For 11 crystals of three elements, we calculated the Poisson's ratio, maximum zone-centre phonon frequency without LO shift, Young's modulus and longitudinal speed of sound with SevenNet-l3i5, using SevenNet, and gathered the results in the table.

```
crystal,structure,Poisson's ratio,"max. phonon at Γ, no LO shift (cm⁻¹)",Young's modulus (GPa),longitudinal speed of sound (km/s)
NbSi7C8,P3m1,0.285,882.58,261.5,9.6
GaAl3N4,P-43m,0.263,713.47,269.6,9.2
Si3Ge3N8,C2,0.263,893.99,300.6,8.9
WMoSi4,Cmmm,0.299,476.54,257.9,6.6
Nb3V3As2,R32,0.330,265.88,216.4,6.4
Ti2AlRu,P4/mmm,0.422,348.42,72.9,5.6
Al4CuRh,I422,0.415,351.18,61.1,5.5
Si2Ge3Sn,Imm2,0.312,343.27,77.1,4.9
Na2HCl,R-3m,0.273,595.90,30.9,4.7
CoRu5Sn6,C2/m,0.383,234.10,93.3,4.4
BaCaH4,Pmn2_1,0.305,1038.31,35.7,3.8
```

Of all the crystals here, BaCaH4 has the highest maximum zone-centre phonon frequency without LO shift (1038.31 cm⁻¹) and CoRu5Sn6 the lowest (234.10 cm⁻¹). Here maximum zone-centre phonon frequency without LO shift and Poisson's ratio pull in opposite directions. Where the maximum zone-centre phonon frequency without LO shift is higher, the Poisson's ratio is usually lower. Not every crystal fits. BaCaH4 has a maximum zone-centre phonon frequency without LO shift of 1038.31 cm⁻¹ and GaAl3N4 one of 713.47 cm⁻¹, so the maximum zone-centre phonon frequency without LO shift of BaCaH4 is higher. Yet the Poisson's ratio of BaCaH4 is higher: 0.305 against 0.263. A similar maximum zone-centre phonon frequency without LO shift does not guarantee a similar Poisson's ratio. Ti2AlRu and Si2Ge3Sn are close in maximum zone-centre phonon frequency without LO shift (348.42 cm⁻¹ and 343.27 cm⁻¹) yet differ clearly in Poisson's ratio (0.422 and 0.312).